## Table of Debye temperature and longitudinal speed of sound: crystals that contain silver

For 16 crystals that contain silver, the following table gives the Debye temperature and longitudinal speed of sound. All values were calculated with PBEsol, using GPAW.

| crystal | elastic Debye temperature (K) | longitudinal speed of sound (km/s) |
|---|---|---|
| LiMg2Ag3 (P-3m1) | 261.74 | 4.00 |
| NaGa2AgSe4 (I-4) | 176.17 | 3.59 |
| Ga2AgAsSeS (C222_1) | 254.74 | 4.39 |
| BeAg2PbS4 (I-42m) | 214.47 | 4.04 |
| AgGaS2 (P-4m2) | 261.49 | 4.67 |
| AlGaAg2Te4 (I-4) | 191.71 | 3.61 |
| CuAgS (Cmcm) | 210.75 | 3.46 |
| Al3Ag (Cu3Au type) | 289.40 | 5.06 |
| AgO (P4_2/mmc) | 168.85 | 4.36 |
| Mg3Ag2Se4 (P-43m) | 192.98 | 3.87 |
| Cs2AgBiBr6 (Fm-3m) | 140.47 | 2.80 |
| BaAg2S2 (P-3m1) | 206.08 | 3.79 |
| CdAg2SiS4 (I-42m) | 238.88 | 4.49 |
| LuYAgOs (F-43m) | 242.81 | 3.90 |
| MgAg (CsCl type) | 289.66 | 4.32 |
| Cs2AgAsBr6 (Fm-3m) | 165.94 | 3.06 |

Crystals with a higher Debye temperature mostly have a higher longitudinal speed of sound as well. Compare CuAgS with AgO. The Debye temperature of CuAgS is 210.75 K, that of AgO 168.85 K, and yet the longitudinal speed of sound of CuAgS (3.46 km/s) is lower than that of AgO (4.36 km/s). The highest Debye temperature in the table belongs to MgAg, at 289.66 K, and the lowest to Cs2AgBiBr6, at 140.47 K. Although AgO and Cs2AgAsBr6 are almost alike in Debye temperature (168.85 K against 165.94 K), they are clearly apart in longitudinal speed of sound, with 4.36 km/s and 3.06 km/s.